**Table of density of states near the Fermi level and work function for films with (001) faces**

This exercise uses calculated data for 15 films with (001) faces. The table gives density of states near the Fermi level and work function, obtained with LDA in VASP. Before these calculations, all structures had been relaxed with PBEsol.

```
crystal         crystal structure                     film  DOS within 0.2 eV of the Fermi level (states/eV per atom)  work function (eV)
RhGe(001)                    Pnma                   12.9 Å                                                      0.465                 4.8
Ti2N(001)                  rutile                    7.5 Å                                                      0.969                 3.4
LuS(001)                        –  11 Å, Lu at the surface                                                      0.497                 2.8
Ag(001)                       fcc                   10.1 Å                                                      0.259                 4.7
AlNi4Ge3(001)                   –  12 Å, Al at the surface                                                      0.325                 4.2
Lu2Sc3As5(001)                  –  14 Å, Lu at the surface                                                      0.143                 4.4
TiC(001)                rock salt                   10.7 Å                                                      0.167                 4.9
NiSn(001)                    Pnma                    8.7 Å                                                      0.601                 4.4
CoCu2(001)                 I4/mmm                    5.5 Å                                                      0.951                 5.1
Al2Cu3(001)                  C2/m                   15.5 Å                                                      0.294                 4.6
PdSi(001)                    Pnma                   12.2 Å                                                      0.406                 4.8
WO2(001)                   rutile                    5.3 Å                                                      0.173                 4.1
PdF2(001)                  rutile                    8.7 Å                                                      0.831                 5.9
TiSi2(001)                   Cmcm                    8.9 Å                                                      0.353                 4.7
Al4Ni3(001)                  C2/m                   18.6 Å                                                      0.389                 5.0
```

We look for a trend between the density of states near the Fermi level and the work function. This table shows none. Of all the crystals, Ti2N(001) has the highest density of states near the Fermi level, with 0.969 states/eV per atom. At the other end stands Lu2Sc3As5(001), with 0.143 states/eV per atom. Take Ti2N(001) (density of states near the Fermi level 0.969 states/eV per atom) and CoCu2(001) (density of states near the Fermi level 0.951 states/eV per atom). These values are close. The work functions, 3.4 eV and 5.1 eV, are not.